## Crystals of four elements: calculated volume per atom and shear modulus

Below are the volume per atom and shear modulus for 11 crystals of four elements. All values come from PBEsol calculations that I ran in the unnamed code.

| crystal | volume per atom (Å³) | shear modulus (GPa) |
|---|---|---|
| TiVMo2N4 (P3m1) | 9.40 | 231.7 |
| TaNbW2Si8 (P-1) | 13.88 | 170.2 |
| TiVWSi6 (P2) | 13.17 | 154.7 |
| Zr5HfAl2N2 (Amm2) | 16.97 | 94.3 |
| Si6Ge3Sn2C (P1) | 20.52 | 48.6 |
| AlTlAsP (Pmm2) | 24.75 | 31.1 |
| AlGaP2O8 (C2) | 14.68 | 25.3 |
| Ba8Bi4H2O (I4/mmm) | 33.93 | 20.4 |
| ZnCdHgTe3 (P3m1) | 32.14 | 16.0 |
| PbSbS2Br (C2/m) | 27.58 | 15.7 |
| CsRbPb2I6 (Pmn2_1) | 42.81 | 6.3 |

CsRbPb2I6 has the largest volume per atom in the table, at 42.81 Å³, and TiVMo2N4 the smallest volume per atom, at 9.40 Å³. Shear modulus and volume per atom broadly move in opposite directions. Most crystals with a higher shear modulus have a smaller volume per atom. An example against the trend: Si6Ge3Sn2C has a higher shear modulus than AlGaP2O8, 48.6 GPa compared with 25.3 GPa, and still a larger volume per atom, 20.52 Å³ compared with 14.68 Å³. Averaged over the 3 crystals that contain silicon, the volume per atom is 15.86 Å³, against 25.28 Å³ for the rest.